Computed values of net spin moment per atom and density of states near the Fermi level for sheets that contain vanadium

SIESTA 5.4.2 calculations at the LDA level were carried out for 7 sheets that contain vanadium, and the resulting net spin moment per atom and density of states near the Fermi level are tabulated below. All crystal structures had first been relaxed with PBE+D3(BJ) before the values were calculated.

```
crystal,form,net moment per atom (μB),DOS within 0.2 eV of the Fermi level (states/eV per atom)
VMn2SbTe5,single layer,1.266,0.70
VBrO,single layer,0.667,0.86
HfVTe4,2 layers,0.219,0.57
NbVS4,2 layers,0.120,0.86
VSnSe4,2 layers,0.115,0.49
VSnSe2S2,2 layers,0.107,0.48
VPBr,2 layers,0.050,0.99
```

Among the crystals listed, VMn2SbTe5 has the largest net spin moment per atom, at 1.266 μB, and VPBr the smallest, at 0.050 μB. For these crystals, the net spin moment per atom cannot be judged from the density of states near the Fermi level, as no clear trend is seen.